Substitution energy and distance to the site's neighbours of point defects in crystals that contain carbon

The table below lists substitution energy and distance to the site's neighbours for 11 point defects in crystals that contain carbon, calculated with PET-MAD-S 1.6 in UPET.

| crystal | crystal structure | defect | substitution energy (eV) | mean distance to neighbours (Å) |
|---|---|---|---|---|
| HfTi3CN3 | P4/mmm | F-doped, cell of 32 atoms | -1.10 | 2.395 |
| ZrHf2CN2 | P3m1 | B-doped, cell of 24 atoms | 0.98 | 2.308 |
| TaSiC2 | P6_3mc | B-doped, cell of 32 atoms | 1.49 | 1.810 |
| TiSiC2 | P6_3mc | Nb-doped, cell of 32 atoms | 0.56 | 2.033 |
| Si4SnC5 | I-4m2 | N-doped, cell of 50 atoms | -1.25 | 1.930 |
| TiAl3C3 | P6_3/mmc | P-doped, cell of 42 atoms | 0.11 | 2.342 |
| Nb2C | CdI2 type | P-doped, −1% biaxial strain in the (0001) plane, cell of 27 atoms | 1.19 | 2.316 |
| Hf3CN2 | P-3m1 | B-doped, cell of 24 atoms | 0.98 | 2.293 |
| HfTiC2 | R-3m | Mg-doped, cell of 28 atoms | 3.98 | 2.312 |
| Hf4CN3 | Pm-3m | B-doped, cell of 32 atoms | 0.83 | 2.294 |
| Zr3NbC4 | R-3m | Hf-doped, cell of 32 atoms | -0.91 | 2.310 |

The distance to the site's neighbours ranges from 1.810 Å for B-doped TaSiC2 to 2.395 Å for F-doped HfTi3CN3. Within this set, the substitution energy gives no clear indication of the distance to the site's neighbours. Of the crystals listed, 3 contain silicon. Their mean distance to the site's neighbours is 1.924 Å, while that of the others is 2.321 Å. Energies are stated for neutral defects, where atoms are exchanged with the pure elements.